### Sheets that contain tin: layer spacing, mean nearest-neighbour distance and minimum direct gap

Here we have 15 sheets that contain tin. For each one, the layer spacing, mean nearest-neighbour distance and minimum direct gap were calculated with rVV10 in the unnamed code.

| crystal | form | layer spacing (Å) | mean nearest-neighbour distance (Å) | minimum direct gap (eV) |
|---|---|---|---|---|
| SnBiSbTe4 | turned 180°, Te over Bi | 14.294 | 3.1348 | 0.489 |
| SnPb3O4 | 2 layers | 5.105 | 2.2940 | 1.521 |
| SnSe | 2 layers | 5.928 | 2.7787 | 0.976 |
| Ge3SnI8 | 2 layers | 6.963 | 3.0819 | 2.017 |
| ZrSnS4 | 2 layers | 5.856 | 2.5891 | 0.768 |
| SnBiSbS4 | 2 layers | 12.690 | 2.8159 | 0.570 |
| SnS2 | 4 layers | 5.848 | 2.6227 | 1.499 |
| GeSnSe2 | 2 layers | 5.752 | 2.6648 | 0.946 |
| MgGeSn2O4 | 2 layers | 4.771 | 2.0628 | 1.723 |
| Pt2Sn2Se5S3 | 2 layers | 5.780 | 2.5451 | 1.030 |
| SnS | 3 layers | 5.757 | 2.6580 | 1.398 |
| SnSb2Te4 | 2 layers | 14.048 | 3.1143 | 0.360 |
| Nb2Sn3S10 | 2 layers | 5.780 | 2.4972 | 0.492 |
| Sn4Se7S | 2 layers | 6.025 | 2.7354 | 0.621 |
| FeSn2C6N6 | 2 layers | 5.453 | 1.3661 | 3.337 |

In the table, SnBiSbTe4 has the largest layer spacing. That value is 14.294 Å. At the other end sits MgGeSn2O4, with 4.771 Å. The layer spacing and the mean nearest-neighbour distance tend to move together. A larger layer spacing usually comes with a larger mean nearest-neighbour distance. There can be exceptions. Compare ZrSnS4 with GeSnSe2. The layer spacing is 5.856 Å for ZrSnS4 and 5.752 Å for GeSnSe2. The mean nearest-neighbour distance is 2.5891 Å for ZrSnS4 and 2.6648 Å for GeSnSe2. So here the trend breaks, since the mean nearest-neighbour distance of ZrSnS4 is smaller. Take the 3 crystals that contain antimony as one group. Their layer spacing averages 13.677 Å. Everything else averages 5.752 Å.